## Density, volume per atom and band gap for crystals that contain selenium

For 14 crystals that contain selenium I ran PBE+D3(BJ) calculations in the unnamed code. The table shows the resulting density, volume per atom and band gap. I didn't compute the mean atomic mass. It is simply worked out from the formula.

```
crystal     structure  density (g/cm³)  volume per atom (Å³)  band gap (eV)  mean atomic mass (u)
Bi2Se3    tetradymite             7.71                  28.2           0.16                 131.0
WSe2               C2             8.70                  21.7           1.35                 113.9
WSe2               P1             8.70                  21.7           1.36                 113.9
Sn3Se           Fm-3m             7.30                  24.8           0.00                 108.8
SnSe           I4/mmm             6.17                  26.6           0.70                  98.8
SnSe           P2_1/m             5.75                  28.5           0.42                  98.8
InSe             R-3m             5.46                  29.5           0.35                  96.9
ZrSe2       CdI2 type             5.68                  24.3           0.00                  83.1
InSe8           P-3m1             5.84                  23.6           0.00                  83.0
Sn5Se6S4           P1             5.42                  24.4           0.85                  79.7
HSe12              C2             5.28                  23.0           0.00                  73.0
ZrHSe2          P-3m1             6.06                  17.1           0.00                  62.5
SiSe2            Ibam             3.81                  27.0           1.48                  62.0
Ga4SeS3        Pmn2_1             4.22                  22.3           1.43                  56.8
```

The density of SnSe (I4/mmm) (6.17 g/cm³) is very close to that of ZrHSe2 (6.06 g/cm³). Their band gap is not: I get 0.70 eV and 0.00 eV. I can't see any clear relation between the density and the band gap in this table.

With PBE+D3(BJ), calculated band gaps usually come out below the measured values.